For 20 point defects in crystals that contain platinum, the substitution energy and density of states near the Fermi level were calculated in VASP at the PBEsol level and are listed below.

```
crystal,crystal structure,defect,substitution energy (eV),DOS within 0.4 eV of the Fermi level (states/eV per atom)
PtRuO4,Cmmm,"Cl-doped, cell of 24 atoms",2.550,0.573
InPt3,Cu3Au type,"Ag-doped, cell of 32 atoms",1.847,0.724
PdPtSi2,P2_1/m,"Au-doped, −3% biaxial strain in the (010) plane, cell of 32 atoms",1.684,0.247
Pt2SiGe,Pm,"Au-doped, cell of 32 atoms",1.527,0.281
PdPt3Si3Ge,Pm,"Sb-doped, cell of 32 atoms",1.235,0.276
YPt5,P6/mmm,"Sc-doped, cell of 36 atoms",1.142,0.664
Pt2PbO4,P-1,"Ag-doped, cell of 28 atoms",1.040,0.342
Fe3NiPdPt,Amm2,"Ru-doped, cell of 36 atoms",0.708,0.802
MnFeNi5Pt,Immm,"Cu-doped, cell of 32 atoms",0.632,0.862
TiPtTeSe3,–,"As-doped, sheet, cell of 36 atoms",0.598,0.231
PtBiSb,R3,"In-doped, cell of 24 atoms",0.560,0.359
Pt2Si,P31m,"Au-doped, cell of 27 atoms",0.551,0.141
Al4CuPt,R-3m,"Sn-doped, cell of 24 atoms",0.336,0.335
Al2Pt,antifluorite,"Si-doped, cell of 24 atoms",0.293,0.381
YPt2Ge2,Cmme,"As-doped, cell of 30 atoms",0.292,0.508
GaInPt,half-Heusler,"Pd-doped, cell of 24 atoms",0.266,0.429
PtTeS,Cm,"P-doped, cell of 36 atoms",0.024,0.276
Pt4Si3Ge,Pm,"Ga-doped, cell of 32 atoms",-0.287,0.246
CdPt3,Cu3Au type,"In-doped, cell of 32 atoms",-0.735,0.803
MnPt3,Cu3Au type,"Al-doped, cell of 32 atoms",-1.545,0.768
```

Across these crystals, substitution energy shows no clear dependence on density of states near the Fermi level. The 5 crystals that contain silicon have a mean density of states near the Fermi level of 0.238 states/eV per atom. The others average 0.537 states/eV per atom. At the top of the density of states near the Fermi level range sits Cu-doped MnFeNi5Pt with 0.862 states/eV per atom. At the bottom is Au-doped Pt2Si with 0.141 states/eV per atom.